**Poisson's ratio, volume per atom and elastic constant C13 of crystals that contain nitrogen**

Using UPET 0.3.1, the Poisson's ratio, volume per atom and elastic constant C13 were calculated at the PET-OMat-S level for 7 crystals that contain nitrogen, and the values are summarised in the following table.

```
crystal      structure  Poisson's ratio  volume per atom (Å³)  C13 (GPa)
Nb2CrN3         I4/mmm            0.320                 10.46      145.1
TiMoCN             R3m            0.283                 10.08      182.9
SrGaNO2         P4/mmm            0.356                 12.88       72.9
Ti3NbN4         P4/mmm            0.281                 10.02      141.8
Hf5GeN8           R-3m            0.345                 12.90      128.1
Ti2NbVCr2N6      P-3m1            0.289                  9.43      190.6
Ti4V2CN          P-3m1            0.351                 13.15       68.9
```

The highest Poisson's ratio in the table is that of SrGaNO2 (0.356), and the lowest is that of Ti3NbN4 (0.281). The Poisson's ratio and the volume per atom broadly increase together across the table. SrGaNO2 and Hf5GeN8 depart from this pattern: with 0.356 against 0.345, SrGaNO2 has the higher Poisson's ratio, yet its volume per atom of 12.88 Å³ is smaller than the 12.90 Å³ found for Hf5GeN8.